**Young's modulus, density and bulk modulus, crystals that contain cadmium**

Calculated Young's modulus, density and bulk modulus of 9 crystals that contain cadmium. Method SevenNet-0, program SevenNet.

| crystal | structure | Young's modulus (GPa) | density (g/cm³) | bulk modulus (GPa) |
|---|---|---|---|---|
| Mg4CdO5 | Cm | 107.2 | 3.665 | 107.8 |
| Mg3ZnCd2Se3S3 | P31m | 47.3 | 3.798 | 49.1 |
| MgZn2CdO4 | Ima2 | 79.3 | 4.890 | 106.9 |
| Cd2SeS | P3m1 | 39.0 | 4.965 | 47.4 |
| MgZn6CdO8 | Pm | 98.6 | 5.281 | 125.0 |
| CdSe | zinc blende | 35.3 | 5.303 | 45.0 |
| Sc3Cd2AgSn3 | Amm2 | 12.4 | 6.620 | 66.8 |
| Mg2CdAu | Heusler | 21.8 | 7.705 | 64.0 |
| CdRh2Ge2Pb | Cm | 40.5 | 9.905 | 98.3 |

Crystals with a higher density mostly have a lower Young's modulus. An exception is MgZn6CdO8: its density is higher than that of Mg3ZnCd2Se3S3 (5.281 g/cm³ against 3.798 g/cm³), yet its Young's modulus is higher (98.6 GPa against 47.3 GPa). CdRh2Ge2Pb tops the table in density with 9.905 g/cm³, and Mg4CdO5 comes last with 3.665 g/cm³.